We consider 10 crystals of space group P2_1/c. Their minimum direct gap and mean nearest-neighbour distance were calculated with the unnamed plane-wave code at the r2SCAN+rVV10 level and are listed below. The column with the mean atomic mass requires no calculation, since it is determined by the formula alone.

<table>
<tr><th>crystal</th><th>mean atomic mass (u)</th><th>minimum direct gap (eV)</th><th>mean nearest-neighbour distance (Å)</th></tr>
<tr><td>FeAsSe</td><td>69.9</td><td>0.76</td><td>2.325</td></tr>
<tr><td>HgP4</td><td>64.9</td><td>0.75</td><td>2.243</td></tr>
<tr><td>FeAsS</td><td>54.3</td><td>1.02</td><td>2.235</td></tr>
<tr><td>CoP2</td><td>40.3</td><td>0.58</td><td>2.194</td></tr>
<tr><td>ZrO2</td><td>41.1</td><td>4.20</td><td>2.088</td></tr>
<tr><td>HfO2</td><td>70.2</td><td>4.67</td><td>2.072</td></tr>
<tr><td>TiO2</td><td>26.6</td><td>2.71</td><td>1.908</td></tr>
<tr><td>ScAl2InO6</td><td>31.0</td><td>2.83</td><td>1.834</td></tr>
<tr><td>MgH6C2</td><td>6.0</td><td>4.01</td><td>1.218</td></tr>
<tr><td>HC2</td><td>8.3</td><td>2.65</td><td>1.196</td></tr>
</table>

The mean nearest-neighbour distance ranges from 1.196 Å for HC2 to 2.325 Å for FeAsSe. On the whole, the crystals with the higher mean atomic mass are also those with the larger mean nearest-neighbour distance. HfO2 and FeAsS form an exception: with mean atomic mass values of 70.2 u and 54.3 u, the mean nearest-neighbour distance of HfO2 (2.072 Å) is smaller than that of FeAsS (2.235 Å). Along TiO2 1.908 Å, ZrO2 2.088 Å, HfO2 2.072 Å, where one element descends its group, the mean nearest-neighbour distance does not move steadily up or down.